This table covers 8 crystals of three elements. Listed are effective hole mass and band gap, calculated at the PBE level with GPAW 26.7.0. Crystal structures were relaxed beforehand with rev-vdW-DF2. Unlike the other columns, mean atomic mass follows from the formula alone.

```
crystal   structure  hole mass (mₑ)  band gap (eV)  mean atomic mass (u)
CdPbCl4        P2/m           1.417          3.332                 76.90
Ge3SnI8       P-6m2           1.244          1.310                112.65
WMo3S8         Pmm2           0.760          0.865                 60.68
SrGeS2       Pmc2_1           0.463          0.844                 56.09
Ge3SnSe4        P-1           0.332          0.670                 81.56
B2SeC           R3m           0.360          0.487                 28.15
Sc4GeTe7      P-3m1           0.346          0.419                 95.47
Sc4PbTe7      P-3m1           0.452          0.406                106.69
```

The largest band gap in the table belongs to CdPbCl4 at 3.332 eV, the smallest to Sc4PbTe7 at 0.406 eV. Band gap and effective hole mass tend to rise together: where band gap is larger, effective hole mass is usually larger. Compare Ge3SnSe4 and Sc4PbTe7: Ge3SnSe4 has the larger band gap (0.670 eV, 0.406 eV), yet its effective hole mass of 0.332 mₑ is smaller than that of Sc4PbTe7, 0.452 mₑ.